Crystals that contain aluminium: density, band gap, mean nearest-neighbour distance and effective hole mass

For 8 crystals that contain aluminium, the density, band gap, mean nearest-neighbour distance and effective hole mass were calculated with r2SCAN+D3(BJ) in VASP and collected in the table below.

| crystal | structure | density (g/cm³) | band gap (eV) | mean nearest-neighbour distance (Å) | hole mass (mₑ) |
|---|---|---|---|---|---|
| Al4PN3 | P-6m2 | 2.088 | 1.60 | 1.94 | 1.7 |
| AlB7As8 | Pmm2 | 3.798 | 0.52 | 1.96 | 0.4 |
| Al8Se5S3 | Cm | 3.092 | 1.56 | 2.36 | 0.6 |
| Al5InP6 | C222 | 2.873 | 1.92 | 2.37 | 0.4 |
| AlInP2 | P-4m2 | 3.741 | 1.89 | 2.41 | 0.3 |
| AlSnPS | P3m1 | 3.573 | 1.05 | 2.42 | 0.4 |
| Al4In3As3P4 | R3m | 4.070 | 1.24 | 2.44 | 0.3 |
| AlAuSe2 | I-42d | 6.664 | 0.67 | 2.44 | 0.3 |

Al5InP6 showed the largest band gap in the table (1.92 eV), while the smallest band gap, 0.52 eV, was found for AlB7As8. The table showed a tendency for crystals of higher density to have a smaller band gap. Compared with Al8Se5S3, AlInP2 had a higher density, 3.741 g/cm³ against 3.092 g/cm³, but a larger band gap, 1.89 eV against 1.56 eV, contrary to the tendency. Divided into the 5 crystals that contain phosphorus and the remaining ones, the table gave mean values of band gap of 1.54 eV and 0.92 eV. Although the density of AlB7As8 (3.798 g/cm³) was close to that of AlInP2 (3.741 g/cm³), the band gap differed markedly between them, 0.52 eV against 1.89 eV.